Comparison of Debye temperature, Poisson's ratio and density across crystals that contain tin

The table below lists the Debye temperature, Poisson's ratio and density of 11 crystals that contain tin, as calculated with SevenNet-l3i5 in SevenNet. It should be kept in mind that the mean atomic mass depends only on the formula and is not a computed result.

\begin{tabular}{lrrrrr}
\hline
crystal & structure & mean atomic mass (u) & elastic Debye temperature (K) & Poisson's ratio & density (g/cm³) \\
\hline
Ag3AuSn4 & Cmce & 124.4 & 124.59 & 0.4264 & 8.7 \\
SnPbTe2 & P4/mmm & 145.3 & 179.38 & 0.2610 & 7.0 \\
ZnSn2PbO4 & I4mm & 71.7 & 189.91 & 0.3227 & 6.4 \\
Co2NiCuSn4 & C2/m & 89.4 & 199.39 & 0.4193 & 8.4 \\
Mg2GeSnSe6 & R3 & 71.4 & 200.85 & 0.3741 & 4.9 \\
RbLaSn2S6 & P4/mmm & 65.4 & 261.74 & 0.3183 & 4.3 \\
Hf2Sn3O10 & R-3m & 58.2 & 381.03 & 0.3417 & 8.6 \\
MgAl4SnO8 & F-43m & 27.1 & 410.38 & 0.4149 & 4.1 \\
ZnAl4SnO8 & C2/m & 30.0 & 565.67 & 0.3298 & 4.6 \\
Li2SnTeO6 & R3 & 35.6 & 567.06 & 0.2326 & 5.5 \\
HfSiGeSnO8 & Pmmm & 43.8 & 582.09 & 0.2956 & 6.7 \\
\hline
\end{tabular}

Of the crystals listed, HfSiGeSnO8 has the highest Debye temperature (582.09 K), while Ag3AuSn4 has the lowest Debye temperature (124.59 K). Crystals with a higher mean atomic mass are generally found to have a lower Debye temperature, although the trend is not followed in every case. Exceptions do occur. For HfSiGeSnO8, a mean atomic mass of 43.8 u is found together with a Debye temperature of 582.09 K, and for MgAl4SnO8, a mean atomic mass of 27.1 u together with a Debye temperature of 410.38 K. Thus HfSiGeSnO8 has the higher mean atomic mass, but its Debye temperature is higher. Averaged over the 6 crystals that contain oxygen, the Debye temperature comes to 449.36 K, against 193.19 K for the crystals that do not.